A table of crystals of space group P4/mmm with their density and volume per atom

Below are the density and volume per atom of 7 crystals of space group P4/mmm. We calculated them with LDA, using Quantum ESPRESSO.

| crystal | density (g/cm³) | volume per atom (Å³) |
|---|---|---|
| La2SbAs | 6.48 | 30.417 |
| Pb2TeS | 8.26 | 28.849 |
| CaMg2BiN | 5.68 | 18.233 |
| CaMg2SbN | 4.22 | 17.651 |
| CaMg2AsN | 3.62 | 16.312 |
| Sr2TaBiO6 | 7.52 | 14.607 |
| ZrTiN2 | 6.62 | 10.484 |

There is no clear link between volume per atom and density in this table. Density is the mean atomic mass divided by the volume per atom. With mass in u and volume in Å³, multiply by 1.6605 to get g/cm³. 3 crystals in the table contain calcium. Their mean density is 4.51 g/cm³. The rest average 7.22 g/cm³.